The following values of lattice parameter b and density were obtained from PET-OMat-S calculations in UPET for 13 crystals of space group P1 that contain selenium.

```
crystal       b (Å)  density (g/cm³)
Cd4TeSe2S      8.46              5.2
Mg2Zn2TeSeS2   7.15              3.8
Hg4TeSeS2      8.81              7.4
TaVTeSe7       6.11              6.6
Zn2HgSe3       7.31              6.7
Li2AlGaTeSe3   7.10              3.9
MgZnCd2Se4     8.54              4.8
Zn4TeSe2S      7.83              5.0
GeSnTeSe       6.19              5.6
Mg2Zn2SeS3     7.97              3.3
ZnCd6HgSe8     7.54              5.6
Ga2TeSe2       7.01              4.9
Zn4TeSeS2      8.07              4.8
```

In this set of crystals, the density does not follow the lattice parameter b in any recognizable way. Separating the 6 crystals that contain sulfur from the rest gives a mean lattice parameter b of 8.05 Å for the former and 7.11 Å for the latter.